Elemental crystals: calculated density and volume per atom

The table below lists the density and volume per atom of 13 elemental crystals, all calculated with r2SCAN in the unnamed code.

| crystal | density (g/cm³) | volume per atom (Å³) |
|---|---|---|
| Ba (P4/mmm) | 3.8 | 59.7 |
| Pt (Pm-3n) | 20.4 | 15.9 |
| N (R-3c) | 1.0 | 23.5 |
| Si (C2) | 2.3 | 20.2 |
| Ir (hcp) | 22.4 | 14.3 |
| As (fcc) | 6.5 | 19.1 |
| Pd (P6/mmm) | 11.6 | 15.3 |
| Te (P3_221) | 5.8 | 36.4 |
| W (P6_3/mmc) | 18.2 | 16.8 |
| P (Cmme) | 1.9 | 27.7 |
| Ta (diamond) | 10.8 | 27.8 |
| Al (R3m) | 2.8 | 16.0 |
| H (hcp) | 0.1 | 11.5 |

Ir stands out with the highest density, 22.4 g/cm³, whereas the lowest value, 0.1 g/cm³, is found for H. No consistent trend links the density to the volume per atom in these data. Mean atomic mass in u divided by volume per atom in Å³, multiplied by 1.6605, gives the density in g/cm³.